### Crystals of space group P6_3/m: volume per atom, density and minimum direct gap

VASP 6.6.1 calculations with r2SCAN gave the volume per atom, density and minimum direct gap of the 12 crystals of space group P6_3/m tabulated below. Mean atomic masses follow from the formulas, not from the calculations.

```
crystal   volume per atom (Å³)  density (g/cm³)  minimum direct gap (eV)  mean atomic mass (u)
Ge3Bi2O9                  15.0            6.169                      3.6                    56
Sn3N4                     16.7            5.859                      0.5                    59
Ge3N4                     12.4            5.256                      2.6                    39
LaI3                      41.1            5.250                      2.6                   130
BiBr3                     36.6            5.095                      3.3                   112
LaBr3                     31.8            4.945                      3.6                    95
InBr3                     36.0            4.085                      2.6                    89
LaCl3                     26.8            3.792                      4.5                    61
Si3As3N                   20.3            3.776                      1.5                    46
YCl3                      24.1            3.361                      4.5                    49
Si3N4                     10.4            3.202                      5.2                    20
BCl3                      24.3            2.003                      2.0                    29
```

Across these crystals, minimum direct gap and density vary without a clear connection. Si3N4 has the largest minimum direct gap in the table (5.2 eV), Sn3N4 the smallest minimum direct gap (0.5 eV). The minimum direct gap falls at every step down the group: Si3N4 5.2 eV, Ge3N4 2.6 eV, Sn3N4 0.5 eV.